Listed here are 9 point defects in crystals that contain germanium with their substitution energy, density of states near the Fermi level and distance to the site's neighbours. All values were calculated with PBEsol in the unnamed code.

```
crystal   crystal structure                      defect  substitution energy (eV)  DOS within 0.4 eV of the Fermi level (states/eV per atom)  mean distance to neighbours (Å)
Pt4Si3Ge                 Pm  Ag-doped, cell of 32 atoms                      1.89                                                      0.273                           2.7110
PdPtSiGe             P2_1/m  Sb-doped, cell of 32 atoms                      0.76                                                      0.288                           2.7619
YGe3                   Cmcm  Hf-doped, cell of 32 atoms                      0.71                                                      0.312                           2.9165
Si7Ge                    R3  In-doped, cell of 32 atoms                      0.64                                                      0.160                           2.5973
WSiGe                    Cm  Ga-doped, cell of 36 atoms                      0.37                                                      0.222                           2.6856
ThRu2Ge2             I4/mmm  Si-doped, cell of 25 atoms                     -0.66                                                      0.486                           2.4026
FeCo2Ge             Heusler  Al-doped, cell of 32 atoms                     -0.84                                                      1.041                           2.4613
Ni4Si3Ge                 R3  Al-doped, cell of 32 atoms                     -1.34                                                      0.369                           2.4504
GeSn6C5                P3m1  Al-doped, cell of 36 atoms                     -1.76                                                      0.111                           1.9278
```

In general, a higher substitution energy goes with a larger distance to the site's neighbours in this table, though not in every case. This does not hold for Ag-doped Pt4Si3Ge and Hf-doped YGe3. The substitution energy of Ag-doped Pt4Si3Ge is higher (1.89 eV against 0.71 eV), while its distance to the site's neighbours is smaller (2.7110 Å against 2.9165 Å).

Each defect is neutral, and its energy is given for atoms exchanged with the pure elements.